Here we compare formation energy and net spin moment per atom for 6 crystals of space group Amm2 that contain tin. The values come from calculations with PBEsol, run in VASP 6.6.1.

| crystal | formation energy (eV/atom) | net moment per atom (μB) |
|---|---|---|
| ZnCuSn4O10 | −1.4921 | 0.062 |
| ReSnO5 | −1.4489 | 0.070 |
| Fe4Ge7Sn | −0.1268 | 0.378 |
| Co5AuSn2 | 0.1094 | 0.581 |
| Fe3Mo3Sn2 | 0.1532 | 0.870 |
| Co2CuAg3Sn2 | 0.1693 | 0.307 |

Formation energy spans from −1.4921 eV/atom for ZnCuSn4O10 to 0.1693 eV/atom for Co2CuAg3Sn2. So Co2CuAg3Sn2 has the highest formation energy and ZnCuSn4O10 the lowest formation energy. Crystals with a larger net spin moment per atom mostly have a higher formation energy as well. The trend is not strict. Take Co5AuSn2 and Co2CuAg3Sn2. Co5AuSn2 has the larger net spin moment per atom, 0.581 μB against 0.307 μB. But its formation energy is lower, 0.1094 eV/atom against 0.1693 eV/atom.